## A table of mean nearest-neighbour distance and surface energy for films that contain oxygen

Here we look at 8 films that contain oxygen. Their mean nearest-neighbour distance and surface energy, given in the table, come from calculations with PET-OMAD-S carried out in UPET 0.3.1.

| crystal | crystal structure | film | mean nearest-neighbour distance (Å) | surface energy (J/m²) |
|---|---|---|---|---|
| Mg5ZnO6(100) | C2/m | 6.3 Å | 2.10 | 0.963 |
| MgZnO2(100) | Pmn2_1 | 6.6 Å | 1.91 | 1.242 |
| TaNbO5(100) | Pmn2_1 | 5.8 Å | 1.88 | 0.728 |
| Al3GaO6(11-20) | R-3 | 9.7 Å | 1.82 | 1.676 |
| GeO2(0001) | P3_121 | 9.6 Å | 1.74 | 0.655 |
| ZrSiO4(110) | I4_1/amd | 7.0 Å | 1.72 | 1.282 |
| HfO2(100) | Pca2_1 | 5.2 Å | 1.99 | 1.331 |
| SiGeO4(001) | P2/c | 9.3 Å | 1.72 | 1.552 |

Sorting the crystals by surface energy leaves the mean nearest-neighbour distance scattered, so within this table the two are not clearly related. The surface energy ranges from 0.655 J/m² for GeO2(0001) up to 1.676 J/m² for Al3GaO6(11-20).